### Crystals of two elements and their maximum atomic spin moment and Fermi velocity

This table covers maximum atomic spin moment and Fermi velocity for 8 crystals of two elements. The numbers come from calculations. They were run in Quantum ESPRESSO 7.5 with PBE. Before these calculations, the structures were relaxed. The method for that step was PBEsol. The mean atomic mass is not a calculated result. It follows from the formula.

```
crystal	structure	mean atomic mass (u)	max. spin moment of an atom (μB)	mean Fermi velocity (×10⁵ m/s)
CoO	P4_2/mmc	37	0.3	1.7
NiPd	Pmmn	83	0.8	2.4
FeNi3	I4/mmm	58	2.8	2.5
NiPd	P4/nmm	83	0.8	2.7
CoRh	CsCl type	81	2.2	3.1
CoPd	R-3m	83	2.0	3.6
FeCo	Cmmm	57	2.6	3.8
MnBi	NiAs type	132	3.5	5.4
```

MnBi has the largest maximum atomic spin moment in the table, at 3.5 μB. CoO has the smallest, at 0.3 μB. The maximum atomic spin moment and the Fermi velocity tend to rise together. A larger maximum atomic spin moment usually comes with a higher Fermi velocity. Some crystals may not follow.

FeNi3 and CoPd break this trend. FeNi3 has the larger maximum atomic spin moment of the two, 2.8 μB against 2.0 μB. Yet its Fermi velocity is lower: 2.5 ×10⁵ m/s against 3.6 ×10⁵ m/s. The mean maximum atomic spin moment is 1.2 μB for the 3 crystals that contain palladium. It is 2.3 μB for the remaining ones.